Here we have 13 crystals that contain iridium, and the table gives their density, formation energy and volume per atom as we calculate them with PET-OMat-S in UPET 0.3.1. The mean atomic mass in the table doesn't come from the calculations. We get it straight from the formula.

```
crystal            density (g/cm³)  formation energy (eV/atom)  mean atomic mass (u)  volume per atom (Å³)
Co2Ir (I4/mcm)               12.64                        0.37                103.36                 13.58
CoIr (P4mm)                  16.31                        0.05                125.58                 12.78
Co7Ir (Fmmm)                 11.00                        0.03                 75.59                 11.41
Fe2Ir7 (P-31m)               19.23                       -0.02                161.91                 13.98
IrRu3 (Pmm2)                 14.76                       -0.04                123.86                 13.93
Nb2PtIrW4 (Pm)               16.56                       -0.13                163.56                 16.41
AlCuIr (P3m1)                11.29                       -0.24                 94.25                 13.86
TiIrWMo (F-43m)              13.97                       -0.33                129.97                 15.45
Ni2IrSi2Ge (Pm)               9.30                       -0.38                 73.07                 13.04
Co7IrSi4 (Pmm2)               8.81                       -0.38                 59.76                 11.26
Nb3Ir (Pm-3n)                11.28                       -0.44                117.73                 17.33
LaIr3 (R-3m)                 15.80                       -0.54                178.89                 18.80
CeGa2Ir2 (I4/mmm)            11.92                       -0.66                132.80                 18.50
```

Volume per atom and mean atomic mass tend to move together here: a larger volume per atom usually comes with a higher mean atomic mass. One exception shows up with AlCuIr and CoIr: AlCuIr has the larger volume per atom (13.86 Å³ against 12.78 Å³), and still its mean atomic mass is lower, 94.25 u against 125.58 u.